Lattice parameter a, density of states near the Fermi level and Fermi velocity, calculated with PBEsol in VASP, for 8 crystals of the CdI2 type that contain molybdenum. Values are below.

<table>
<tr><th>crystal</th><th>a (Å)</th><th>DOS within 0.2 eV of the Fermi level (states/eV per atom)</th><th>mean Fermi velocity (×10⁵ m/s)</th></tr>
<tr><td>WMo2</td><td>4.44</td><td>0.6</td><td>7.6</td></tr>
<tr><td>W2Mo</td><td>4.45</td><td>0.5</td><td>7.9</td></tr>
<tr><td>RuMo2</td><td>4.34</td><td>1.3</td><td>4.0</td></tr>
<tr><td>Al2Mo</td><td>4.38</td><td>0.6</td><td>4.3</td></tr>
<tr><td>Ru2Mo</td><td>4.32</td><td>1.0</td><td>3.9</td></tr>
<tr><td>TaMo2</td><td>4.47</td><td>0.5</td><td>7.6</td></tr>
<tr><td>Mo2N</td><td>2.85</td><td>0.7</td><td>4.5</td></tr>
<tr><td>Ta2Mo</td><td>4.52</td><td>0.9</td><td>4.6</td></tr>
</table>

Most crystals here follow one pattern. The larger the lattice parameter a, the higher the Fermi velocity. A few break it. RuMo2 is an exception with respect to Mo2N. Its lattice parameter a is larger (4.34 Å against 2.85 Å), but its Fermi velocity is lower (4.0 ×10⁵ m/s against 4.5 ×10⁵ m/s).